# Calculated formation energy and density for crystals of space group P4/mmm

I ran PBEsol calculations in VASP 6.6.1 for 9 crystals of space group P4/mmm. The table gives their formation energy and density.

| crystal | formation energy (eV/atom) | density (g/cm³) |
|---|---|---|
| InAg2Sn | 0.03 | 9.162 |
| SrHfSb6 | −0.24 | 7.921 |
| GeSnTe2 | −0.16 | 6.508 |
| Ba3Zr2NbO9 | −3.27 | 6.456 |
| MnAl2Ni | −0.46 | 5.865 |
| ScGaN2 | −1.04 | 5.658 |
| Al9Ni2Pt | −0.30 | 5.409 |
| BaSc2ZrO6 | −3.01 | 5.404 |
| Cs2InAgCl6 | −1.39 | 4.086 |

For density, InAg2Sn is at the top with 9.162 g/cm³. Cs2InAgCl6 is at the bottom with 4.086 g/cm³. Crystals with a higher density mostly have a higher formation energy as well. It is a tendency, not a strict rule. Compare Ba3Zr2NbO9 with Al9Ni2Pt. Ba3Zr2NbO9 has the higher density of the two, 6.456 g/cm³ against 5.409 g/cm³. Its formation energy is still lower, −3.27 eV/atom against −0.30 eV/atom. The density hardly differs between GeSnTe2 and Ba3Zr2NbO9 (6.508 g/cm³ and 6.456 g/cm³). The formation energy does: −0.16 eV/atom for GeSnTe2, −3.27 eV/atom for Ba3Zr2NbO9.